Given below: Young's modulus and Fermi velocity of 8 crystals of three elements. All values were calculated with optB88-vdW, using CP2K.

```
crystal  structure  Young's modulus (GPa)  mean Fermi velocity (×10⁵ m/s)
HgPbTe2       R-3m                     33                            6.23
Sc2AgAu    Heusler                     93                            3.76
TaVC2       P4/mmm                    525                            5.08
LuPd2Sn    Heusler                     88                            5.76
ReTeS          R3m                     52                            2.50
TiSeS         P3m1                     62                            3.26
CaCdAu2    Heusler                     50                            9.06
KCuF2       P4/mmm                     39                            1.59
```

Sorting by Fermi velocity gives no clear order in the Young's modulus. Young's modulus: maximum 525 GPa (TaVC2), minimum 33 GPa (HgPbTe2).